**Table of formation energy and bulk modulus for a set of crystals that contain strontium**

The following table gives calculated values for 10 crystals that contain strontium. The formation energy and bulk modulus were computed with PBEsol, and all runs were performed with SIESTA 5.4.2.

\begin{tabular}{lrrr}
\hline
crystal & structure & formation energy (eV/atom) & bulk modulus (GPa) \\
\hline
BaSrTa2O6 & Fm-3m & -3.1354 & 199.81 \\
Sr2SiO4 & I4/mmm & -3.0757 & 139.06 \\
Ba2SrO3 & P-3m1 & -2.8380 & 82.84 \\
SrNiF6 & R-3m & -2.6686 & 79.84 \\
Sr3Te2Se & P-6m2 & -1.8714 & 41.32 \\
SrAg2S2 & P-3m1 & -0.9957 & 66.77 \\
SrLiN & P4\_2/mmc & -0.7865 & 59.19 \\
BaSrAl8 & Cmmm & -0.2679 & 54.97 \\
SrCa & CsCl type & 0.0014 & 15.59 \\
SrCa & Pmma & 0.0159 & 21.80 \\
\hline
\end{tabular}

The table shows a tendency for the formation energy to decrease as the bulk modulus increases, though not without exceptions. This does not hold for SrLiN and Sr3Te2Se. The bulk modulus is 59.19 GPa for SrLiN and 41.32 GPa for Sr3Te2Se, while the formation energy is -0.7865 eV/atom and -1.8714 eV/atom, so the formation energy of SrLiN is higher. Among all entries, the bulk modulus is highest for BaSrTa2O6, with 199.81 GPa, and lowest for SrCa (CsCl type), with 15.59 GPa. The 3 crystals that contain oxygen have a mean bulk modulus of 140.57 GPa, compared with 48.50 GPa for the others.